**Minimum direct gaps for a set of crystals that contain platinum**

The minimum direct gaps of 10 crystals that contain platinum were calculated with GPAW 26.7.0 at the GLLB-SC level and are collected in the table. The geometries used here come from an earlier relaxation with r2SCAN. Note on the columns: the mean atomic mass is taken from the formula, not calculated.

| crystal | structure | minimum direct gap (eV) | mean atomic mass (u) |
|---|---|---|---|
| PtS | P4_2/mmc | 1.191 | 114 |
| Hf2Pt2SeS7 | Cm | 1.434 | 88 |
| Rb2PtI6 | Fm-3m | 0.934 | 125 |
| Rb2PtCl6 | Fm-3m | 3.293 | 64 |
| K2PtC2 | P-3m1 | 2.470 | 59 |
| Cs2PtBr6 | Fm-3m | 2.537 | 104 |
| Cs2PtCl6 | Fm-3m | 3.560 | 75 |
| K2PtBr6 | Fm-3m | 2.075 | 84 |
| Cs2PtC2 | P-3m1 | 2.733 | 97 |
| Cs2PtI6 | Fm-3m | 1.161 | 136 |

Crystals with a larger minimum direct gap tend to have a lower mean atomic mass. Compare Cs2PtBr6 and Hf2Pt2SeS7: 2.537 eV against 1.434 eV for the minimum direct gap, but 104 u against 88 u for the mean atomic mass, so the mean atomic mass of Cs2PtBr6 is higher despite its larger minimum direct gap. The minimum direct gap decreases step by step along Cs2PtCl6 3.560 eV, Cs2PtBr6 2.537 eV, Cs2PtI6 1.161 eV, in which only one element changes down its group. The largest minimum direct gap belongs to Cs2PtCl6 (3.560 eV), the smallest minimum direct gap to Rb2PtI6 (0.934 eV).